For 8 crystals of space group Fm-3m, the table gives band gap, volume per atom and density. The values come from PBE calculations that I run in Quantum ESPRESSO 7.5. No calculation goes into the mean atomic mass. The formula fixes it.

| crystal | band gap (eV) | mean atomic mass (u) | volume per atom (Å³) | density (g/cm³) |
|---|---|---|---|---|
| AuW3 | 0.0 | 187.1 | 16.6 | 18.75 |
| Cs3Sb | 0.6 | 130.1 | 50.7 | 4.26 |
| K3MoI6 | 1.4 | 97.5 | 46.4 | 3.49 |
| Ba2CaOsO6 | 0.0 | 60.1 | 15.0 | 6.64 |
| Sr2AlBiO6 | 0.0 | 50.7 | 13.0 | 6.47 |
| Fe2Co21B6 | 0.0 | 48.8 | 9.7 | 8.32 |
| La2MnNiO6 | 0.5 | 48.7 | 11.6 | 6.97 |
| Sr2VInO6 | 1.7 | 43.7 | 13.0 | 5.60 |

As a rule, though not a strict one, a crystal with a higher density has a smaller band gap. Against this tendency, La2MnNiO6 has a higher density than Sr2AlBiO6 (6.97 g/cm³ against 6.47 g/cm³) and yet a larger band gap (0.5 eV against 0.0 eV).